## Comparison of lattice parameter a and lattice parameter b across crystals of space group Fmm2

Listed below are the lattice parameter a and lattice parameter b of 7 crystals of space group Fmm2. None of the values is taken from experiment: each was calculated with PBEsol, with the unnamed plane-wave code used for the runs.

```
crystal      a (Å)   b (Å)
Ca2Ti2SO5    7.097   8.510
CuAg6Pd5Sn4  9.281  11.676
Ca2Zr2S3O3   8.725  10.221
Ca2V2S3O3    8.018   9.744
Ca2Ti2S3O3   8.164   9.849
Ca2Hf2S3O3   8.709  10.129
Ca2Ti2S5O    8.303   9.622
```

Crystals with a larger lattice parameter b are generally found to have a larger lattice parameter a as well, although the trend is not followed in every case. If Ca2V2S3O3 is compared with Ca2Ti2S5O, the tendency is seen to be reversed. The lattice parameter b of Ca2V2S3O3 (9.744 Å) is larger than that of Ca2Ti2S5O (9.622 Å), whereas its lattice parameter a (8.018 Å) is smaller than that of Ca2Ti2S5O (8.303 Å).